## Computed defect formation energy and maximum shift of a host atom of point defects in crystals that contain bismuth

This data set lists the defect formation energy and maximum shift of a host atom of 14 point defects in crystals that contain bismuth, all calculated with SevenNet-0 in SevenNet 0.13.0.

```
crystal	crystal structure	defect	defect formation energy (eV)	max. shift of a host atom (Å)
Rh2Bi	antifluorite	Rh vacancy, cell of 23 atoms	-0.243	0.179
Rb3Bi	P6_3/mmc	Rb vacancy (11-fold site), cell of 23 atoms	0.379	0.356
Bi2Sb4Te9	–	Sb-on-Te antisite (site 3 of 9), sheet, cell of 30 atoms	0.707	0.107
AlGa2Bi3	P3m1	Al vacancy, cell of 23 atoms	0.791	0.419
BaBiO3	C2/m	C interstitial, cell of 31 atoms	0.977	1.150
La2BiTe	I4_1/amd	Bi-on-Te antisite, cell of 32 atoms	1.142	0.012
SnBiSbTe4	–	Te vacancy (next to 3 Sb and 3 Sn), sheet, cell of 27 atoms	1.155	0.188
CaMg2Bi2	P-3m1	Mg-on-Ca antisite, cell of 30 atoms	1.729	0.048
Sc3BiTe3Se2S	–	Te vacancy (next to 3 Sc), sheet, cell of 19 atoms	1.731	0.286
Bi2BrClO2	–	Br vacancy, sheet, cell of 23 atoms	1.916	0.040
Li5Bi	R32	Bi vacancy, cell of 23 atoms	2.941	0.294
Ca6SiBiN2	Fm-3m	Ca vacancy, cell of 39 atoms	2.967	0.159
Bi2Se3O10	C2/c	Se vacancy (4-fold site), cell of 29 atoms	4.665	1.673
Ba2TaBiO6	I4/m	O vacancy (5-fold site), cell of 29 atoms	4.977	0.399
```

The maximum shift of a host atom does not follow the defect formation energy in any clear way here. Among the crystals, 4 contain oxygen. Their mean maximum shift of a host atom is 0.816 Å, compared with 0.205 Å for the others. Defect energies are given for neutral defects, with atoms exchanged with the pure elements.